The following table reports calculated formation energy, density and volume per atom for 7 crystals that contain silver, obtained with PET-MAD-S 1.6 in UPET.

| crystal | structure | formation energy (eV/atom) | density (g/cm³) | volume per atom (Å³) |
|---|---|---|---|---|
| AgAu3 | Pmm2 | -0.012 | 16.3 | 17.771 |
| InAgAu2 | Pmm2 | -0.122 | 13.6 | 18.873 |
| Ag7Au2Sn3 | Amm2 | 0.099 | 10.7 | 19.509 |
| AgSn | R-3m | 0.130 | 8.6 | 21.849 |
| Na8InAg3Pb4 | P-6m2 | -0.158 | 5.4 | 27.916 |
| CuAg3I4 | P-43m | -0.387 | 5.6 | 33.152 |
| AgAuI2 | R3m | -0.215 | 6.7 | 34.753 |

The largest volume per atom in the table belongs to AgAuI2 (34.753 Å³) and the smallest volume per atom to AgAu3 (17.771 Å³). For the majority of entries, a crystal whose density is higher than that of another has a smaller volume per atom. For AgAuI2 and Na8InAg3Pb4 the trend is reversed: AgAuI2 has the higher density of the two (6.7 g/cm³ against 5.4 g/cm³), while its volume per atom is larger (34.753 Å³ against 27.916 Å³). Because density is the ratio of mean atomic mass to volume per atom, AgAuI2 can be denser than Na8InAg3Pb4 while having the larger volume per atom. Its atoms are heavier on average (139.7 u compared with 90.7 u), and this fully explains the difference.